## Calculated minimum direct gaps of crystals that contain zinc

The table lists the minimum direct gaps of 6 crystals that contain zinc, calculated with PW91 in FLEUR. Before these calculations, all structures had been relaxed with LDA. Unlike the other columns, the mean atomic mass follows directly from each formula.

| crystal | minimum direct gap (eV) | mean atomic mass (u) |
|---|---|---|
| MgZnO2 (R3m) | 1.607 | 30.4 |
| ZnAlBiS4 (I-4) | 1.904 | 61.4 |
| MgZnO2 (P3m1) | 1.922 | 30.4 |
| Sr2ZnMoO6 (Fm-3m) | 2.367 | 43.3 |
| ZnAlGaS4 (I-4) | 2.965 | 41.5 |
| MgZnO2 (R-3m) | 3.275 | 30.4 |

The largest minimum direct gap in the table belongs to MgZnO2 (R-3m), at 3.275 eV, and the smallest to MgZnO2 (R3m), at 1.607 eV. Within this table, the minimum direct gap does not follow the mean atomic mass in any clear way.